Calculations with PBEsol in VASP provide the static permittivity and maximum zone-centre phonon frequency without LO shift of the 10 crystals that contain germanium shown in the table below.

| crystal | structure | static relative permittivity | max. phonon at Γ, no LO shift (cm⁻¹) |
|---|---|---|---|
| Si5GeC6 | P31m | 10.7 | 838.85 |
| SiGe3O8 | R-3 | 19.1 | 737.10 |
| SiGeO4 | Cmmm | 12.2 | 871.51 |
| SiGeN2O | Cc | 6.8 | 982.38 |
| Si3GeC4 | P3m1 | 10.7 | 884.64 |
| Sr2TiGeO6 | Fm-3m | 37.9 | 810.45 |
| TiGe3O8 | Immm | 26.4 | 822.85 |
| CaGeN2 | R-3m | 9.6 | 953.21 |
| Mg4SiGeO8 | P3m1 | 8.1 | 933.17 |
| ZrGeO4 | Cmmm | 24.4 | 781.17 |

The table shows a broad inverse tendency: where the static permittivity is higher, the maximum zone-centre phonon frequency without LO shift is usually lower. Sr2TiGeO6 departs from this trend. Its static permittivity is higher than that of SiGe3O8 (37.9 against 19.1), yet its maximum zone-centre phonon frequency without LO shift is higher (810.45 cm⁻¹ against 737.10 cm⁻¹). The maximum zone-centre phonon frequency without LO shift is highest for SiGeN2O, at 982.38 cm⁻¹, and lowest for SiGe3O8, at 737.10 cm⁻¹.